Calculated formation energy, mean nearest-neighbour distance and density of crystals that contain tungsten

In the table, 15 crystals that contain tungsten are listed together with their formation energy, mean nearest-neighbour distance and density, obtained from PBE calculations performed in VASP. The mean atomic mass listed for each crystal is fixed by its formula rather than computed.

| crystal | mean atomic mass (u) | formation energy (eV/atom) | mean nearest-neighbour distance (Å) | density (g/cm³) |
|---|---|---|---|---|
| W3MoSi8 (C2/m) | 73 | -0.3762 | 2.6076 | 8.8 |
| Ti2W2CN (Imm2) | 82 | -0.5589 | 2.0526 | 10.7 |
| V2CrWN4 (P-3m1) | 49 | -0.7741 | 2.0742 | 9.2 |
| CrWO2 (P-6) | 67 | -0.7594 | 2.0409 | 10.1 |
| TaWMo (Fmm2) | 154 | -0.0769 | 2.7416 | 15.3 |
| TaNb2WC2 (P3m1) | 96 | -0.4718 | 2.1721 | 11.6 |
| PtW (Pmma) | 189 | -0.2407 | 2.7616 | 20.2 |
| NbNiWSi6 (I4mm) | 56 | -0.3062 | 2.4707 | 6.8 |
| Ca2WSeO8 (I-4) | 39 | -2.1491 | 1.8626 | 4.9 |
| Ta5W3 (Im-3m) | 182 | -0.0558 | 2.8246 | 17.4 |
| TaWSi4 (C2/m) | 80 | -0.3739 | 2.6497 | 9.3 |
| HfTi3WC5 (R3m) | 57 | -0.7301 | 2.1902 | 8.8 |
| WMoSi4 (Pmmn) | 65 | -0.4159 | 2.6038 | 8.0 |
| CrWO6 (Pmma) | 41 | -1.7697 | 1.7403 | 4.7 |
| NbWCN (Pmm2) | 76 | -0.6342 | 2.1984 | 11.6 |

The formation energies range from -2.1491 eV/atom for Ca2WSeO8 to -0.0558 eV/atom for Ta5W3. When the crystals are compared in pairs, the one with the larger mean nearest-neighbour distance usually also has the higher formation energy. A counterexample is W3MoSi8, whose mean nearest-neighbour distance (2.6076 Å) is larger than that of NbNiWSi6 (2.4707 Å) but whose formation energy (-0.3762 eV/atom) is lower than the value for NbNiWSi6 (-0.3062 eV/atom). Averaged over the 3 crystals that contain oxygen, the formation energy is -1.5594 eV/atom. For the remaining crystals the mean is -0.4179 eV/atom.